This table gives volume per atom and density for 13 crystals that contain hydrogen. Calculations done in VASP at the PBE level.

```
crystal	structure	volume per atom (Å³)	density (g/cm³)
BaH	CsCl type	23.6	4.9
Dy2H	P4/nmm	22.5	8.0
MgH2	P4_122	20.8	0.7
Mg8Si4H	Cmmm	19.8	2.0
K3HF4	P1	17.7	2.3
TaH	Cccm	10.4	14.6
TaH3	Im-3	9.0	8.5
InH3	Cu3Au type	8.9	5.5
OsH2	P4mm	8.8	12.2
NaCuH3	P4/mmm	8.6	3.4
MoH6	F222	8.1	3.0
CdH6	F-43m	7.9	3.6
TiH6	P6/mmm	4.8	2.7
```

Checked density against volume per atom. No clear relation in this set. Density follows from two numbers. One is the mean atomic mass in u. The other is the volume per atom in Å³. Mass over volume, times 1.6605, gives g/cm³.